# Crystals of space group P-62m that contain nitrogen and their lattice parameter a and band gap

Here are 10 crystals of space group P-62m that contain nitrogen. The columns show lattice parameter a and band gap. These are calculated values. The method is LDA, and the program is CP2K 2026.2.

| crystal | a (Å) | band gap (eV) |
|---|---|---|
| AlBN2 | 4.8411 | 2.384 |
| InB5N6 | 4.6210 | 3.155 |
| GaB5N6 | 4.5158 | 3.735 |
| Al2GaB3P3N3 | 5.4501 | 0.160 |
| ScB5N6 | 4.5926 | 2.280 |
| AlGa2B3P3N3 | 5.4752 | 0.172 |
| BSbN2 | 5.4042 | 0.000 |
| B6AsN5 | 4.5749 | 0.673 |
| AlB5N6 | 4.4932 | 3.720 |
| InBN2 | 5.2270 | 0.921 |

The lattice parameter a and the band gap tend to move in opposite directions. A larger lattice parameter a usually comes with a smaller band gap. Not every pair fits. AlBN2 has the larger lattice parameter a, 4.8411 Å compared with 4.5749 Å for B6AsN5. Its band gap, 2.384 eV, is larger than the 0.673 eV of B6AsN5.

The top value of the lattice parameter a belongs to AlGa2B3P3N3: 5.4752 Å. The bottom value belongs to AlB5N6: 4.4932 Å. Consider AlB5N6 4.4932 Å, GaB5N6 4.5158 Å, InB5N6 4.6210 Å. One element is replaced by the next in its group. The lattice parameter a goes up each time.